Calculated Sommerfeld coefficient and maximum lasting d-shell moment for crystals that contain nickel

Calculations with PBEsol+DMFT in w2dynamics provide the Sommerfeld coefficient and maximum lasting d-shell moment of 8 crystals that contain nickel, which are given in the table below. Before the present calculations, all structures were relaxed with r2SCAN. DMFT describes the paramagnet at 600 K.

| crystal | structure | Sommerfeld coefficient γ (mJ/(K²·mol of atoms)) | max. lasting moment of a d shell (μB) |
|---|---|---|---|
| SrTiNiAs2 | I-4m2 | 0.2 | 0.1 |
| Al2Ni | I4_1/amd | 0.9 | 0.0 |
| Al5Ni | C2/m | 1.0 | 0.0 |
| NiCu3 | P6_3/mmc | 1.6 | 0.2 |
| NiC | Cmcm | 1.6 | 0.1 |
| Hf2Al3Ni | R-3m | 1.8 | 0.1 |
| Al2NiPt5 | I4/mmm | 3.0 | 0.5 |
| Ni3Ru | Cu3Au type | 6.5 | 0.5 |

A tendency can be seen in the table: a larger Sommerfeld coefficient mostly comes with a larger maximum lasting d-shell moment. Compare Al5Ni with SrTiNiAs2. The Sommerfeld coefficient is larger for Al5Ni (1.0 mJ/(K²·mol of atoms), against 0.2 mJ/(K²·mol of atoms)), while the maximum lasting d-shell moment of Al5Ni is smaller (0.0 μB, against 0.1 μB). The Sommerfeld coefficient ranges from 0.2 mJ/(K²·mol of atoms) for SrTiNiAs2 to 6.5 mJ/(K²·mol of atoms) for Ni3Ru.